## Table of Young's modulus, formation energy and lattice parameter a: crystals of space group Pm-3m that contain silicon

The table lists Young's modulus, formation energy and lattice parameter a for 14 crystals of space group Pm-3m that contain silicon. All values were calculated with PBEsol in VASP 6.6.1.

| crystal | Young's modulus (GPa) | formation energy (eV/atom) | a (Å) |
|---|---|---|---|
| Mg8SiPb3 | 65.1 | -0.090 | 6.697 |
| Mg8Si3Pb | 91.2 | -0.122 | 6.447 |
| Mg8Si3Sn | 93.8 | -0.159 | 6.429 |
| Mg8SiSn3 | 72.5 | -0.189 | 6.637 |
| Mg8Si3Ge | 104.5 | -0.190 | 6.332 |
| Ti3CoSi8 | 83.4 | -0.196 | 5.782 |
| Mg8SiGe3 | 102.5 | -0.254 | 6.350 |
| NiRu3Si8 | 56.8 | -0.378 | 5.563 |
| Ni3IrSi8 | 177.3 | -0.499 | 5.457 |
| NiIr3Si8 | 131.2 | -0.559 | 5.604 |
| Co3NiSi8 | 207.0 | -0.576 | 5.323 |
| Sr3SiO | 98.0 | -1.374 | 4.995 |
| Hf3SiN4 | 313.3 | -1.376 | 4.477 |
| Ca3SiO | 127.2 | -1.560 | 4.657 |

Mostly, the Young's modulus is lower in crystals whose formation energy is higher. Mg8Si3Sn and NiRu3Si8 go against this. Mg8Si3Sn has the higher formation energy (-0.159 eV/atom against -0.378 eV/atom), yet its Young's modulus is higher: 93.8 GPa against 56.8 GPa. Also against the tendency: Ni3IrSi8 has a higher formation energy than Sr3SiO (-0.499 eV/atom and -1.374 eV/atom), while its Young's modulus is higher (177.3 GPa and 98.0 GPa). Hf3SiN4 has the highest Young's modulus in the table, 313.3 GPa. NiRu3Si8 has the lowest, 56.8 GPa.